This table holds calculated density, formation energy and mean nearest-neighbour distance for 11 crystals of three elements. The calculations were done in MACE at the MACE-MPA-0 level.

| crystal | structure | density (g/cm³) | formation energy (eV/atom) | mean nearest-neighbour distance (Å) |
|---|---|---|---|---|
| YAl3N4 | Cm | 3.736 | −1.3003 | 1.946 |
| Sc5Al3N8 | Pm | 4.164 | −1.6233 | 2.138 |
| CoNi3Si4 | P2_1/m | 6.035 | −0.5264 | 2.278 |
| LaSiO | R-3m | 5.087 | −2.1814 | 2.401 |
| FeCoNi2 | F-43m | 8.507 | 0.0453 | 2.451 |
| MnGaFe | P6_3/mmc | 7.827 | −0.0836 | 2.453 |
| Al2FeCo3 | P-3m1 | 6.795 | −0.4044 | 2.457 |
| Cd4Bi2O | I4/mmm | 8.680 | −0.2072 | 2.564 |
| BaLi2S2 | P-3m1 | 3.081 | −1.5946 | 2.580 |
| TiZn2Pd | Heusler | 7.999 | −0.3784 | 2.679 |
| MgZn3Te4 | Pmm2 | 4.889 | −0.5886 | 2.704 |

No crystal in the table exceeds the formation energy of FeCoNi2, which is 0.0453 eV/atom, and none falls below that of LaSiO, which is −2.1814 eV/atom. Crystals with a higher formation energy mostly have a higher density as well. Compare YAl3N4 with LaSiO. The formation energy of YAl3N4 is higher (−1.3003 eV/atom against −2.1814 eV/atom), while its density is lower (3.736 g/cm³ against 5.087 g/cm³), contrary to the tendency.